Exercise on crystals of space group Amm2 that contain copper: density of states near the Fermi level and mean nearest-neighbour distance

Using VASP at the PBEsol level, we computed the density of states near the Fermi level and mean nearest-neighbour distance of 17 crystals of space group Amm2 that contain copper. The table collects these results. Unlike the other values, the mean atomic mass needs no calculation beyond the formula.

```
crystal	DOS within 0.2 eV of the Fermi level (states/eV per atom)	mean nearest-neighbour distance (Å)	mean atomic mass (u)
Ti3Ga2Cu3B	0.693	2.37	54
Al2Ni2CuAg	0.376	2.42	57
Cu4SiGeSb4	0.453	2.42	84
Al3CoNiCu	0.441	2.47	44
CoCu4IrWMo	0.960	2.48	98
InNi2Cu	0.466	2.52	74
TiNbCu4	0.636	2.56	66
Ni4CuAuSn2	0.585	2.56	92
ZrTiCu2	1.171	2.57	67
CuAu	0.252	2.60	130
NiCu4AgSn2	0.383	2.63	82
TaCuTe3	0.603	2.65	125
Cu2AgSn	0.261	2.69	88
NiCu2Ag3Sb2	0.358	2.69	94
In2NiCu2Ag3	0.366	2.70	92
In2Cu	0.384	2.74	98
InCuSn	0.341	2.82	99
```

Compare the mean atomic mass with the mean nearest-neighbour distance: where one is higher, the other is usually larger too. A counterexample is found in CoCu4IrWMo and NiCu4AgSn2: 98 u against 82 u in mean atomic mass, so CoCu4IrWMo has the higher mean atomic mass, but 2.48 Å against 2.63 Å in mean nearest-neighbour distance, so its mean nearest-neighbour distance is smaller. No crystal in the table exceeds InCuSn in mean nearest-neighbour distance (2.82 Å), and none falls below Ti3Ga2Cu3B (2.37 Å).